In a series of VASP 6.6.1 calculations with PBEsol, the change in volume per atom, distance to the site's neighbours and maximum gap near the Fermi level were determined for 11 point defects in crystals that contain germanium, and the table summarizes the outcome.

| crystal | crystal structure | defect | change in volume (%) | mean distance to neighbours (Å) | max. gap near the Fermi level (eV) |
|---|---|---|---|---|---|
| Si4GeSnN8 | Pm | 12.5% S | 13.96 | 2.4258 | 0.89 |
| GeSn3O8 | Immm | F-doped, cell of 24 atoms | 3.30 | 2.1978 | 0.43 |
| Si3Ge3N8 | R3 | 12.5% C | 2.14 | 1.8570 | 1.64 |
| Si5Ge | Imm2 | 20% As | 1.44 | 2.4197 | 0.46 |
| Si6Ge | Cm | Sb-doped, cell of 28 atoms | 1.16 | 2.5791 | 0.34 |
| SiGeO4 | I4_1md | Ga-doped, cell of 36 atoms | 0.73 | 1.9293 | 3.13 |
| Si13Ge3 | Cm | Al-doped, cell of 32 atoms | 0.71 | 2.4320 | 0.21 |
| Zr3Ge3N8 | C2 | Al-doped, cell of 28 atoms | 0.31 | 1.9554 | 1.56 |
| Ba2ZnGe2O7 | P-42_1m | Al-doped, cell of 24 atoms | -0.44 | 1.7664 | 3.20 |
| Si2Ge | P-3m1 | P-doped, +1% biaxial strain in the (0001) plane, cell of 24 atoms | -1.44 | 2.3679 | 0.21 |
| Si13Ge | Cm | B-doped, cell of 28 atoms | -3.34 | 2.0582 | 0.30 |

Crystals with a larger maximum gap near the Fermi level tend to have a smaller distance to the site's neighbours, although the trend is not strict. An exception to the trend appears when Si4GeSnN8 with 12.5% S is compared with B-doped Si13Ge. The maximum gap near the Fermi level of Si4GeSnN8 with 12.5% S, 0.89 eV, is larger than that of B-doped Si13Ge, 0.30 eV, and still its distance to the site's neighbours is larger, 2.4258 Å against 2.0582 Å.

In the results for Sb-doped Si6Ge and P-doped Si2Ge, the expected ordering is broken once more, as the distance to the site's neighbours of Sb-doped Si6Ge, 2.5791 Å, is larger than the 2.3679 Å of P-doped Si2Ge, even though Sb-doped Si6Ge has the larger maximum gap near the Fermi level, with 0.34 eV compared with 0.21 eV. Within the table, Sb-doped Si6Ge has the largest distance to the site's neighbours, at 2.5791 Å, while Al-doped Ba2ZnGe2O7 has the smallest, at 1.7664 Å.